For this entry we calculated the outward shift of the neighbours, maximum shift of a host atom and defect formation energy of 15 point defects in crystals that contain hafnium, using PET-MAD-S 1.6 as implemented in UPET 0.3.1.

```
crystal,crystal structure,defect,mean outward shift of neighbours (Å),max. shift of a host atom (Å),defect formation energy (eV)
ZrHfCN,R-3m,"Hf-on-Zr antisite, cell of 32 atoms",-0.024,0.03,0.0
Hf3Nb5N8,Pmm2,"N vacancy (site 3 of 4), cell of 31 atoms",-0.012,0.04,2.9
Zr4Hf3Sn,Pmm2,"Hf-on-Zr antisite (next to 5 Hf, 1 Sn and 6 Zr), cell of 32 atoms",-0.009,0.02,0.0
HfSn3O8,Cmmm,"Hf-on-Sn antisite (site 2 of 2), cell of 24 atoms",0.010,0.01,-5.8
HfN,NiAs type,"N vacancy, +1% biaxial strain in the (0001) plane, cell of 35 atoms",0.013,0.07,-0.3
Hf4InN3,P6_3/mmc,"In-on-Hf antisite (6-fold site), cell of 48 atoms",0.021,0.04,4.9
HfTiN,Cmmm,"N vacancy (next to 4 Hf and 2 Ti), cell of 23 atoms",0.023,0.04,4.3
Hf2TiN3,P-3m1,"N vacancy (next to 3 Hf and 3 Ti), cell of 23 atoms",0.030,0.06,3.1
HfTi2CN2,P3m1,"N vacancy (next to 3 Hf and 3 Ti), +2.4% biaxial strain in the (0001) plane, cell of 23 atoms",0.036,0.06,3.4
HfTaC2,R-3m,"Ta vacancy, cell of 31 atoms",0.051,0.10,5.9
HfNb3N4,Imm2,"Nb vacancy (site 1 of 2), cell of 31 atoms",0.072,0.09,1.7
Hf4CN3,Cmmm,"Hf vacancy (next to 2 C and 4 N), cell of 31 atoms",0.073,0.11,3.5
ZrHfPtS6,–,"Hf vacancy, sheet, cell of 35 atoms",0.080,0.28,9.5
ZrHfC2,P4/mmm,"Zr vacancy, cell of 31 atoms",0.083,0.09,9.0
HfWN2,P-6,"Hf vacancy (3-fold site), cell of 35 atoms",0.095,0.10,4.5
```

Where the defect formation energy is higher, the outward shift of the neighbours is usually larger too. An exception to watch for is the In-on-Hf antisite in Hf4InN3. Its defect formation energy of 4.9 eV is above the 1.7 eV of the Nb vacancy in HfNb3N4, and still its outward shift of the neighbours (0.021 Å) is smaller than that of the Nb vacancy in HfNb3N4 (0.072 Å). The defect formation energy ranges from −5.8 eV for the Hf-on-Sn antisite in HfSn3O8 up to 9.5 eV for the Hf vacancy in ZrHfPtS6.

Keep in mind that the defects are neutral and that their energies assume atoms are exchanged with the pure elements.